Calculated electron affinity and ionisation energy of films that contain arsenic

Listed are 11 films that contain arsenic and their electron affinity and ionisation energy. The calculations used PBE and were carried out in GPAW with local orbitals. The structures come from an earlier relaxation with PBEsol.

| crystal | crystal structure | film | electron affinity (eV) | ionisation energy (eV) |
|---|---|---|---|---|
| Ga2AsP(11-20) | R3m | 5.9 Å | 4.8 | 5.1 |
| Cd2AsI(11-20) | R3m | 4.5 Å | 3.2 | 5.4 |
| Ga2SbAs(11-20) | R3m | 6.2 Å | 4.6 | 4.6 |
| Al3SbAs2(100) | Imm2 | 6.2 Å | 4.9 | 5.1 |
| CdSnAs2(110) | I-42d | 8.6 Å | 4.2 | 4.8 |
| GaInAsN(11-20) | P3m1 | 7.5 Å | 4.4 | 5.0 |
| In3SbAs2(11-20) | P3m1 | 8.8 Å | 3.8 | 4.6 |
| Al2GaAsP2(010) | Imm2 | 11.7 Å | 4.2 | 5.2 |
| Ga3As2P(100) | Imm2 | 3.9 Å | 3.5 | 5.2 |
| CdGeAsP(11-20) | R3m | 4.1 Å | 4.2 | 5.4 |
| Al3Ga2As2P3(010) | Cm | 5.9 Å | 5.0 | 5.3 |

Splitting the table helps here. The 3 crystals that contain antimony have a mean ionisation energy of 4.8 eV, the others one of 5.2 eV. No clear trend links the electron affinities to the ionisation energies in these data.